## Crystals of three elements: formation energy and mean nearest-neighbour distance

Here you find calculated formation energy and mean nearest-neighbour distance for 9 crystals of three elements. The method is PBE, and the program is GPAW 26.7.0.

```
crystal   structure  formation energy (eV/atom)  mean nearest-neighbour distance (Å)
LaNbO4         P2/c                     -3.1591                                1.997
ScAlO3          R3m                     -2.9298                                1.879
Hf3InN4       Pm-3m                     -1.0531                                2.303
Co4Si3Ge         R3                     -0.4728                                2.338
ZrRuC         P-62m                     -0.3251                                2.381
AlFe2W       I4/mmm                     -0.2197                                2.548
SiGe6Sn          Pm                      0.0452                                2.490
Si5Sn2Pb         Pm                      0.1928                                2.466
In6CS         P-6m2                      0.4497                                2.519
```

- Compare the formation energy and mean nearest-neighbour distance columns. Mostly, where the formation energy is higher, the mean nearest-neighbour distance is larger too.
- Not all crystals follow it. Si5Sn2Pb has a higher formation energy than AlFe2W, 0.1928 eV/atom versus -0.2197 eV/atom. Its mean nearest-neighbour distance, however, is smaller: 2.466 Å versus 2.548 Å.
- The mean nearest-neighbour distance spans from 1.879 Å for ScAlO3 to 2.548 Å for AlFe2W.